# The formation energy, band gap on the k-point mesh, volume per atom and maximum atomic spin moment of crystals of four elements

We consider here 15 crystals of four elements, whose formation energy, band gap on the k-point mesh, volume per atom and maximum atomic spin moment were computed with PBE+U in VASP and are listed in the table that follows. Gaps under 0.1 eV are given as zero.

| crystal | structure | formation energy (eV/atom) | gap on the k-point mesh (eV) | volume per atom (Å³) | max. spin moment of an atom (μB) |
|---|---|---|---|---|---|
| LiV4Ag3O12 | Cm | -1.908 | 1.6 | 12.7 | 0.00 |
| Tl2NiAsO4 | P2_1 | -1.217 | 1.4 | 18.8 | 1.01 |
| LiTi2VF11 | C2/m | -3.514 | 0.4 | 12.7 | 2.56 |
| Ba2CoSi2O7 | P-42_1m | -3.087 | 3.4 | 15.7 | 2.72 |
| Ba2CrAsO6 | Fm-3m | -2.490 | 0.8 | 12.6 | 2.89 |
| CsTiCoO4 | Cm | -2.430 | 1.5 | 19.6 | 2.93 |
| Cr2CdB2O7 | Pmn2_1 | -2.288 | 1.6 | 10.3 | 2.96 |
| Ba2CrSeO6 | Fm-3m | -2.243 | 0.0 | 13.2 | 3.18 |
| BaScMnO4 | Pnma | -2.875 | 1.5 | 17.7 | 3.76 |
| Li2TaMn3O8 | R-3m | -2.397 | 0.5 | 11.4 | 3.88 |
| Rb4MnPd3F12 | Cmmm | -2.351 | 0.0 | 16.3 | 4.61 |
| MnReO3F2 | Cmcm | -2.322 | 0.2 | 13.8 | 4.63 |
| Eu2Mn3Cu9As7 | Pm | -0.294 | 0.0 | 16.4 | 6.71 |
| Gd2Cu4Au2As5 | I4/mmm | -0.365 | 0.0 | 18.7 | 6.91 |
| GdIn2Ir4Si4 | I-42m | -0.659 | 0.0 | 18.2 | 6.92 |

The maximum atomic spin moment is largest for GdIn2Ir4Si4, with 6.92 μB, and smallest for LiV4Ag3O12, with 0.00 μB. In most cases, the crystal with the larger band gap on the k-point mesh of a given pair is the one with the smaller maximum atomic spin moment. Compare BaScMnO4 with LiTi2VF11: the band gap on the k-point mesh is larger for BaScMnO4 (1.5 eV, against 0.4 eV), whereas the maximum atomic spin moment is larger (3.76 μB, against 2.56 μB).